Calculations with LDA, carried out in GPAW 26.7.0, gave the ionisation energy, electron affinity and band gap of 16 films with (11-20) faces shown in the table. The geometries used here were taken from earlier relaxations with r2SCAN.

| crystal | crystal structure | film | ionisation energy (eV) | electron affinity (eV) | band gap (eV) |
|---|---|---|---|---|---|
| AlIn2Sb3(11-20) | P3m1 | 6.8 Å | 4.83 | 4.57 | 0.267 |
| YH2Cl(11-20) | P6/mmm | 15.2 Å | 4.68 | 4.04 | 0.643 |
| ZrSiC2(11-20) | R3m | 9.9 Å | 3.88 | 3.17 | 0.713 |
| Si3Ge4C(11-20) | P3m1 | 3.7 Å | 4.98 | 4.26 | 0.719 |
| Cs2PtC2(11-20) | P-3m1 | 11.5 Å | 2.23 | 1.40 | 0.827 |
| GeSnSeS(11-20) | R3m | 8.0 Å | 4.95 | 4.10 | 0.857 |
| YTlS2(11-20) | R-3m | 5.9 Å | 4.52 | 3.64 | 0.884 |
| Si2Ge(11-20) | P3m1 | 7.8 Å, H-capped | 4.62 | 3.39 | 1.226 |
| Ca2PI(11-20) | R-3m | 17.2 Å | 4.08 | 2.74 | 1.342 |
| Si4GeSn(11-20) | P3m1 | 6.1 Å, H-capped | 4.91 | 3.54 | 1.367 |
| AlGa4As5(11-20) | R3m | 4.0 Å | 5.41 | 3.73 | 1.684 |
| Ga2AsN(11-20) | R3m | 3.6 Å | 5.68 | 3.71 | 1.969 |
| Ca3SeS2(11-20) | P-6m2 | 8.0 Å | 4.86 | 2.73 | 2.132 |
| MgZnTe2(11-20) | R3m | 4.4 Å | 5.89 | 3.17 | 2.722 |
| AlBN2(11-20) | P3m1 | 8.6 Å | 5.44 | 2.66 | 2.777 |
| RbAsF6(11-20) | R-3 | 11.4 Å | 9.41 | 4.15 | 5.257 |

When the crystals were compared pairwise, the one with the higher ionisation energy usually also had the larger band gap. An exception was Si3Ge4C(11-20), whose ionisation energy of 4.98 eV exceeded the 4.08 eV of Ca2PI(11-20), while its band gap of 0.719 eV was smaller than the 1.342 eV of Ca2PI(11-20). A mean band gap of 2.970 eV was found for the 3 crystals that contain arsenic, against 1.267 eV for the others.